**The electron affinity, band gap and ionisation energy of single layers compared**

Consider the 6 single layers in the table below, whose electron affinity, band gap and ionisation energy have been obtained from LAK calculations run in VASP 6.6.1. Before these calculations, the structures were relaxed with PBEsol, a different method.

| crystal | electron affinity (eV) | band gap (eV) | ionisation energy (eV) |
|---|---|---|---|
| Hf3SnS8 | 6.1 | 0.87 | 6.950 |
| GaTe | 3.5 | 2.01 | 5.516 |
| In2Sb6Te5Se6S | 4.6 | 0.74 | 5.344 |
| Bi4Sb2Te9 | 4.0 | 1.11 | 5.105 |
| GeS | 2.9 | 1.73 | 4.661 |
| Pb2SO | 2.8 | 1.47 | 4.291 |

As a rule, though not without exceptions, a higher ionisation energy goes together with a larger electron affinity in this table. GaTe and In2Sb6Te5Se6S go against this tendency. GaTe has the higher ionisation energy (5.516 eV against 5.344 eV), yet its electron affinity is smaller: 3.5 eV against 4.6 eV. Of all the crystals in the table, Hf3SnS8 has the highest ionisation energy, 6.950 eV, and Pb2SO the lowest, 4.291 eV.